Below: electron affinity, ionisation energy and band gap for 6 films with (001) faces, as calculated with PBE in VASP. Before these runs, the structures had been relaxed using PBEsol.

| crystal | crystal structure | film | electron affinity (eV) | ionisation energy (eV) | band gap (eV) |
|---|---|---|---|---|---|
| SiO2(001) | P4_12_12 | 8.8 Å | 4.40 | 8.1 | 3.67 |
| TiO2(001) | I4_1/amd | 7.2 Å | 4.64 | 6.2 | 1.56 |
| AlH3(001) | Pnnm | 8.6 Å | 3.50 | 5.7 | 2.23 |
| HfO2(001) | rutile | 4.8 Å | 2.19 | 4.7 | 2.53 |
| Ge(001) | diamond | 10.0 Å, H-capped | 3.58 | 4.7 | 1.12 |
| Si(001) | Cmcm | 6.3 Å, H-capped | 3.79 | 4.5 | 0.73 |

Crystals with a larger band gap mostly had a higher ionisation energy as well. HfO2(001) and TiO2(001) were one exception. Although HfO2(001) had the larger band gap (2.53 eV, against 1.56 eV for TiO2(001)), its ionisation energy of 4.7 eV was lower than the 6.2 eV of TiO2(001). Mean band gap: 2.59 eV for the 3 crystals that contain oxygen, 1.36 eV for the others.